This table covers 14 crystals that contain tellurium. The columns give minimum direct gaps, calculated with rSCAN in VASP 6.6.1. These calculations start from structures relaxed with another method, PBE. No calculation is needed for the mean atomic mass. The formula gives it.

\begin{tabular}{lrrr}
\hline
crystal & structure & mean atomic mass (u) & minimum direct gap (eV) \\
\hline
CdPbTe2 & Pmn2\_1 & 144 & 1.243 \\
HgZnTe2 & P-4m2 & 130 & 0.315 \\
Sn2PbTe2Se & P3m1 & 130 & 0.387 \\
ZnCdTe2 & Pmc2\_1 & 108 & 1.234 \\
ZnSn2Te2Se & P3m1 & 106 & 0.930 \\
KInTe2 & I4/mcm & 102 & 1.487 \\
Sc2Ge2Te5 & Cm & 97 & 1.293 \\
ZnCdTeSe & R3m & 96 & 1.071 \\
MgZn5Te6 & Cm & 93 & 1.657 \\
MgBeTe4 & P2\_1/c & 91 & 0.747 \\
MgZn4Te4Se & Imm2 & 88 & 1.660 \\
MgZnTe2 & P-4m2 & 86 & 1.952 \\
MgTe & zinc blende & 76 & 2.923 \\
Sc2TeO2 & I4/mmm & 50 & 1.954 \\
\hline
\end{tabular}

Where the mean atomic mass is higher, the minimum direct gap is mostly smaller. CdPbTe2 does not follow this. Its mean atomic mass is higher than that of MgBeTe4, 144 u against 91 u. Yet its minimum direct gap is larger: 1.243 eV against 0.747 eV. KInTe2 and ZnCdTeSe likewise do not follow the tendency. For KInTe2, the mean atomic mass is 102 u. For ZnCdTeSe, it is 96 u. The minimum direct gap is 1.487 eV for KInTe2 and 1.071 eV for ZnCdTeSe. So KInTe2 has the higher mean atomic mass, but its minimum direct gap is larger. The minimum direct gap is largest for MgTe (2.923 eV) and smallest for HgZnTe2 (0.315 eV). The mean minimum direct gap is 1.788 eV for the 5 crystals that contain magnesium. It is 1.102 eV for the rest.